The table gives calculated effective hole mass, bulk modulus and estimated Vickers hardness for 10 crystals of space group R3m. The calculations were done in the unnamed plane-wave code at the PBEsol level.

```
crystal    hole mass (mₑ)  bulk modulus (GPa)  estimated Vickers hardness (GPa)
Al4GaSb5             0.13               53.40                               4.4
Al5Sb4As             0.19               56.19                               4.6
Al3GaSb3P            0.16               59.32                               4.9
Al5Sb3P2             0.23               62.67                               5.1
AlInAs2              0.10               63.02                               4.8
GaIn6P7              0.13               68.32                               5.1
Al5SbAs3P            0.28               69.57                               5.7
AlGa3InP5            0.27               80.49                               6.9
Ga5AsP4              0.19               81.61                               7.7
AlGa3InN5            0.47              175.37                              13.5
```

The bulk modulus ranges from 53.40 GPa for Al4GaSb5 up to 175.37 GPa for AlGa3InN5. In general, the estimated Vickers hardness and the bulk modulus go up together, although not in every case.

Al3GaSb3P and AlInAs2 depart from this pattern. The estimated Vickers hardness is higher for Al3GaSb3P (4.9 GPa) than for AlInAs2 (4.8 GPa), yet the bulk modulus of Al3GaSb3P, at 59.32 GPa, is lower than the 63.02 GPa found for AlInAs2. The 5 crystals that contain antimony have a mean bulk modulus of 60.23 GPa, compared with 93.76 GPa for the others.